**Table of crystals that contain arsenic with their computed band gap and maximum atomic spin moment**

What you see in the table are the band gap and maximum atomic spin moment of 16 crystals that contain arsenic, calculated with HSE06 using VASP. Before any of this, the structures had already been relaxed with PBEsol.

```
crystal,band gap (eV),max. spin moment of an atom (μB)
LiCr4AsO8 (I-4m2),2.56,2.859
CsMnAs (P4/nmm),0.00,4.098
KCrAs2S7 (C2),2.11,2.939
BaMnAsF (P4/nmm),1.77,4.169
AlFeAs2O6 (R3m),3.12,4.213
Ce2AsICl2 (P4mm),0.00,0.988
GdAs (rock salt),0.00,6.886
LaFeAs2O6 (R3m),3.35,4.207
SrMn2As2 (P-3m1),0.00,4.118
KCrAs2O7 (C2),4.34,2.868
MgCoAsCl (P3m1),0.00,1.878
NiAs2O6 (P-31m),4.14,1.769
NaMnAs (P4/nmm),1.53,4.097
SrEuAsI (R3m),1.03,6.723
Na3MnAsCO7 (P2_1/m),3.50,4.587
Mn2FeAs6C6 (P-31m),0.58,4.228
```

The maximum atomic spin moment spans from 0.988 μB for Ce2AsICl2 up to 6.886 μB for GdAs. Sorting by maximum atomic spin moment tells you little about the band gap. The two don't follow each other in any obvious way in this set. For BaMnAsF and SrMn2As2 the maximum atomic spin moment is almost equal, 4.169 μB versus 4.118 μB. The band gap is not: 1.77 eV versus 0.00 eV. Calculations like these do not tell us whether all of these crystals can be made, and some exist only on paper.